Crystals that contain tin: density and mean nearest-neighbour distance

Calculations with PBE+D3(BJ) in CP2K gave the density and mean nearest-neighbour distance shown here. The set covers 9 crystals that contain tin. The mean atomic mass is not a calculated result. It follows from the formula.

```json
[
  {"crystal": "InSn", "structure": "P4/mmm", "mean atomic mass (u)": 117, "density (g/cm³)": 7.18, "mean nearest-neighbour distance (Å)": 3.28},
  {"crystal": "GeSnPbC", "structure": "R3m", "mean atomic mass (u)": 103, "density (g/cm³)": 7.00, "mean nearest-neighbour distance (Å)": 2.37},
  {"crystal": "Sn2N", "structure": "I4_1/amd", "mean atomic mass (u)": 84, "density (g/cm³)": 7.41, "mean nearest-neighbour distance (Å)": 2.33},
  {"crystal": "SnPbSO2", "structure": "I4mm", "mean atomic mass (u)": 78, "density (g/cm³)": 7.46, "mean nearest-neighbour distance (Å)": 2.39},
  {"crystal": "SnO", "structure": "Pmn2_1", "mean atomic mass (u)": 67, "density (g/cm³)": 5.93, "mean nearest-neighbour distance (Å)": 2.17},
  {"crystal": "CdCu2SnS4", "structure": "I-42m", "mean atomic mass (u)": 61, "density (g/cm³)": 4.77, "mean nearest-neighbour distance (Å)": 2.35},
  {"crystal": "ZnSnO3", "structure": "R32", "mean atomic mass (u)": 46, "density (g/cm³)": 6.51, "mean nearest-neighbour distance (Å)": 2.05},
  {"crystal": "CaCuSnO4", "structure": "I4mm", "mean atomic mass (u)": 41, "density (g/cm³)": 5.59, "mean nearest-neighbour distance (Å)": 2.07},
  {"crystal": "MgSnO3", "structure": "R-3", "mean atomic mass (u)": 38, "density (g/cm³)": 5.41, "mean nearest-neighbour distance (Å)": 2.06}
]
```

In most cases, where the mean atomic mass is higher, the mean nearest-neighbour distance is larger. Not all pairs follow the trend. GeSnPbC has a higher mean atomic mass than SnPbSO2 (103 u vs. 78 u). Its mean nearest-neighbour distance is smaller, though: 2.37 Å vs. 2.39 Å. The mean nearest-neighbour distance is largest for InSn and smallest for ZnSnO3. The two values are 3.28 Å and 2.05 Å.